# Calculated band gap and electron affinity of sheets that contain sulfur

With GPAW, the band gap and electron affinity were computed at the revPBE level for 6 sheets that contain sulfur, which are collected in the following table. The crystal structures used here had been relaxed beforehand with PBE+D3(BJ).

```
crystal            form  band gap (eV)  electron affinity (eV)
ZrSnS4     single layer           0.23                     6.2
Hf2TiSnS8      2 layers           0.50                     5.8
ZrSeS          2 layers           0.62                     5.7
ZrHf3S8        2 layers           1.12                     5.2
PtSeS          2 layers           0.42                     4.2
MoS2       single layer           1.77                     4.1
```

- The largest electron affinity in the table is found for ZrSnS4 (6.2 eV), the smallest for MoS2 (4.1 eV).
- For most crystals in the table, a larger electron affinity is accompanied by a smaller band gap.
- Against this tendency, the band gap of ZrSeS (0.62 eV) is larger than that of PtSeS (0.42 eV), even though the electron affinity of ZrSeS (5.7 eV) is larger than that of PtSeS (4.2 eV).
- Of the crystals listed, 3 contain zirconium. Their mean electron affinity is 5.7 eV, against 4.7 eV for the remaining entries.